Calculated density of states near the Fermi level and Fermi velocity for crystals of space group P2/m

For 6 crystals of space group P2/m, the density of states near the Fermi level and Fermi velocity were computed at the r2SCAN level with GPAW. The values are given in the table. The calculations were carried out on structures relaxed with PBEsol. The mean atomic mass was not a result of the calculations but followed from the chemical formula.

| crystal | DOS within 0.2 eV of the Fermi level (states/eV per atom) | mean atomic mass (u) | mean Fermi velocity (×10⁵ m/s) |
|---|---|---|---|
| W3Mo | 0.417 | 161.9 | 8.117 |
| Al2CuPt | 0.297 | 78.1 | 7.992 |
| Al2CoCu | 0.516 | 44.1 | 4.515 |
| Al2NiCu | 0.339 | 44.1 | 7.100 |
| CoNi2Cu | 0.890 | 60.0 | 3.225 |
| Al2CuRh | 0.316 | 55.1 | 7.362 |

Among these crystals, the Fermi velocity was highest for W3Mo, with 8.117 ×10⁵ m/s, and lowest for CoNi2Cu, with 3.225 ×10⁵ m/s. The density of states near the Fermi level tended to fall as the Fermi velocity rose. One deviation concerned W3Mo and Al2CuRh. Although W3Mo had the higher Fermi velocity, with 8.117 ×10⁵ m/s against 7.362 ×10⁵ m/s, its density of states near the Fermi level (0.417 states/eV per atom) was higher than that of Al2CuRh (0.316 states/eV per atom).